# Table of minimum direct gap and electron affinity for films with (100) faces that contain oxygen

The values in the following table are minimum direct gap and electron affinity for 8 films with (100) faces that contain oxygen, all computed with PBE in CP2K. These calculations start from structures relaxed earlier with PBEsol.

```
crystal       crystal structure    film  minimum direct gap (eV)  electron affinity (eV)
BaCO3(100)                 C2/m  13.5 Å                    3.977                   1.341
Mg5ZnO6(100)               C2/m   6.3 Å                    3.311                   2.086
TiSnO4(100)               I-4m2   3.8 Å                    3.297                   4.931
AlInO3(100)                C2/m   6.3 Å                    2.708                   4.141
BiVO4(100)               P4/nbm   8.4 Å                    1.494                   5.737
WO3(100)                 P4/ncc  13.2 Å                    1.101                   7.592
AgBiTeO(100)             P4/nmm   8.1 Å                    0.343                   3.710
PbO2(100)                  Pbcn  10.1 Å                    0.243                   7.593
```

In most pairs of crystals, the one with the larger electron affinity has the smaller minimum direct gap. Compare TiSnO4(100) and AgBiTeO(100): electron affinity 4.931 eV and 3.710 eV, minimum direct gap 3.297 eV and 0.343 eV. Here the crystal with the larger electron affinity has the larger minimum direct gap, against the trend. The minimum direct gap is largest for BaCO3(100), with 3.977 eV, and smallest for PbO2(100), with 0.243 eV.